Crystals that contain mercury: mean nearest-neighbour distance, band gap and density

6 crystals that contain mercury were calculated with PBEsol in SIESTA. The table gives their mean nearest-neighbour distance, band gap and density.

```
crystal            mean nearest-neighbour distance (Å)  band gap (eV)  density (g/cm³)
MgCdHg2Se4 (Pmm2)                               2.6212           0.29             6.26
Cd3HgTe4 (P3m1)                                 2.8182           0.37             6.30
HgCN2 (R-3m)                                    1.5481           0.97             7.14
HgZnTe2 (Pm)                                    2.6741           0.00             7.29
HgSnSe2 (R-3m)                                  2.8855           0.00             8.08
HgSnPb2 (Cm)                                    3.1559           0.00            11.17
```

As a rule, the entries with larger band gaps show lower densities. HgCN2 and MgCdHg2Se4 go against this: HgCN2 has the larger band gap (0.97 eV against 0.29 eV), yet its density is higher, 7.14 g/cm³ against 6.26 g/cm³.

Calculated band gaps at the PBEsol level are usually lower than measured ones.